### Maximum zone-centre phonon frequency without LO shift, minimum optical phonon frequency, mean nearest-neighbour distance and electronic permittivity of crystals of space group R3m

In this example, 7 crystals of space group R3m are compared. Their maximum zone-centre phonon frequency without LO shift, minimum optical phonon frequency, mean nearest-neighbour distance and electronic permittivity were calculated with PBEsol, using the unnamed plane-wave code.

| crystal | max. phonon at Γ, no LO shift (cm⁻¹) | min. optical phonon at Γ (cm⁻¹) | mean nearest-neighbour distance (Å) | electronic relative permittivity |
|---|---|---|---|---|
| ScAl2B2N5 | 1135.7 | -88 | 1.7151 | 5.740 |
| AuCSN | 2149.6 | -68 | 1.5152 | 5.410 |
| Zn5Se2S3 | 332.7 | 40 | 2.3397 | 6.564 |
| PbZrO3 | 558.5 | 84 | 2.1049 | 6.007 |
| Zn3BeSeS3 | 494.1 | 85 | 2.2158 | 6.183 |
| AlBP2 | 706.3 | 129 | 2.0760 | 9.934 |
| Ge2SiN4 | 879.2 | 146 | 1.8666 | 6.345 |

It can be checked that the ranking by mean nearest-neighbour distance is the ranking by maximum zone-centre phonon frequency without LO shift turned upside down, for every crystal in the table. For Zn5Se2S3, the mean nearest-neighbour distance is largest in the table, at 2.3397 Å. For AuCSN, it is smallest, at 1.5152 Å.

Some frequencies in the table are printed with a minus sign. These are imaginary frequencies, and their presence shows that the structure cannot be stable in this form.